Crystals of three elements: band gap and effective electron mass

The band gap and effective electron mass of 9 crystals of three elements were calculated with PBEsol in Elk and are gathered in the table that follows. The crystal structures used here had been relaxed beforehand with r2SCAN. No calculation lies behind the mean atomic mass, which is determined by the composition given in the formula.

| crystal | structure | mean atomic mass (u) | band gap (eV) | electron mass (mₑ) |
|---|---|---|---|---|
| NaAgCl2 | P3m1 | 50.4 | 1.86 | 0.38 |
| KAgI2 | P-3m1 | 100.2 | 2.09 | 0.24 |
| K3AuO | Pm-3m | 66.1 | 0.49 | 0.34 |
| Mg2ZnN2 | P-3m1 | 28.4 | 0.82 | 0.12 |
| InAlSb2 | P3m1 | 96.3 | 0.30 | 0.03 |
| ZrIrSb | half-Heusler | 135.1 | 1.40 | 0.41 |
| NbRuBi | half-Heusler | 134.3 | 0.40 | 0.30 |
| Ca2SO | P4/mmm | 32.1 | 2.23 | 0.41 |
| Mg2CdN2 | P-3m1 | 37.8 | 0.46 | 0.10 |

On the whole, the effective electron mass follows the band gap. Where the band gap is larger, the effective electron mass is usually larger too. Among the crystals that break the pattern are KAgI2 and K3AuO, where a larger band gap for KAgI2 (2.09 eV against 0.49 eV) goes with a smaller effective electron mass (0.24 mₑ against 0.34 mₑ).

Band gaps calculated with PBEsol are usually smaller than measured ones.